# Density, formation energy and volume per atom in crystals that contain arsenic

Here we compare density, formation energy and volume per atom for 21 crystals that contain arsenic. The values come from calculations with PBEsol, run in VASP.

| crystal | structure | density (g/cm³) | formation energy (eV/atom) | volume per atom (Å³) |
|---|---|---|---|---|
| Zn4InAs3 | P4/mmm | 6.2 | -0.027 | 20.2 |
| Mg3Cd3As4 | P-42m | 4.8 | -0.157 | 24.3 |
| AlGa2In2As5 | C2 | 5.2 | -0.274 | 24.8 |
| In3B2As3P2 | R3m | 5.2 | 0.142 | 21.0 |
| Ga5InSb5As | Pmm2 | 5.6 | -0.119 | 28.5 |
| AlTlAsP | Pmm2 | 5.6 | -0.131 | 24.8 |
| Ga2In2As3P | P3m1 | 5.2 | -0.233 | 24.7 |
| MgPbAsP | R3m | 5.1 | -0.018 | 27.6 |
| GaInAs2 | Aem2 | 5.5 | -0.243 | 25.3 |
| Al2InBAs4 | Cm | 4.6 | -0.078 | 21.6 |
| Y3As2P | Immm | 5.3 | -1.612 | 23.2 |
| NbAs2PI2 | Imm2 | 5.5 | -0.148 | 26.4 |
| SrEuAg2As2 | P-3m1 | 7.2 | -0.808 | 23.3 |
| AlIn4Sb2As3 | C2 | 5.4 | -0.165 | 29.5 |
| Ga3In3As2N4 | Cm | 6.3 | -0.035 | 16.7 |
| In7As3P3N | Imm2 | 5.4 | -0.100 | 24.8 |
| Li4As3PSe8 | Cm | 4.7 | -0.541 | 20.3 |
| Cd3BiAs | Cmme | 7.5 | 0.140 | 27.4 |
| CaFe2AsP | I4mm | 5.8 | -0.782 | 14.8 |
| Ga3AsPN | P3m1 | 5.1 | -0.183 | 17.9 |
| Ca8BiAs3O2 | Amm2 | 4.0 | -1.706 | 23.2 |

Density and formation energy do not follow each other in any clear way in this set. At the top of the range is In3B2As3P2, with the highest formation energy: 0.142 eV/atom. At the bottom is Ca8BiAs3O2, with -1.706 eV/atom.